r2SCAN calculations in VASP 6.6.1 give the defect formation energy and outward shift of the neighbours shown below for 13 aluminium vacancies in crystals that contain nitrogen.

```
crystal     crystal structure                                             defect  defect formation energy (eV)  mean outward shift of neighbours (Å)
Al6P5N                   P31m         Al vacancy (site 1 of 3), cell of 35 atoms                         5.496                                  0.37
AlIn2N3                  P3m1                       Al vacancy, cell of 23 atoms                         7.925                                  0.37
ScAl5N6                    R3         Al vacancy (site 2 of 3), cell of 23 atoms                         9.235                                  0.29
Al5InN6                    Cm         Al vacancy (site 1 of 5), cell of 35 atoms                         9.226                                  0.28
ScAl3Ga4N8                 Pm         Al vacancy (site 3 of 3), cell of 31 atoms                         8.804                                  0.26
Al3Ga2InN6                 Cm         Al vacancy (site 1 of 3), cell of 35 atoms                         9.446                                  0.22
Al2GaN3                    Cm         Al vacancy (site 4 of 4), cell of 35 atoms                         9.513                                  0.21
Al3GaSbN3                   –  Al vacancy (site 3 of 3), sheet, cell of 31 atoms                         7.772                                  0.20
Al2InN3                  P3m1         Al vacancy (site 3 of 4), cell of 47 atoms                         9.247                                  0.20
AlN                  wurtzite                       Al vacancy, cell of 35 atoms                         9.572                                  0.19
Sc3Al2InN6                 C2         Al vacancy (site 2 of 2), cell of 35 atoms                         8.141                                  0.17
ScAl2N3                  Immm                       Al vacancy, cell of 29 atoms                         7.937                                  0.15
AlBN2                     R3m                       Al vacancy, cell of 63 atoms                         7.607                                  0.03
```

No clear link between the defect formation energy and the outward shift of the neighbours appears here. With almost equal defect formation energies of 7.925 eV and 7.772 eV, the Al vacancy in AlIn2N3 and the Al vacancy in Al3GaSbN3 still differ clearly in outward shift of the neighbours: 0.37 Å against 0.20 Å.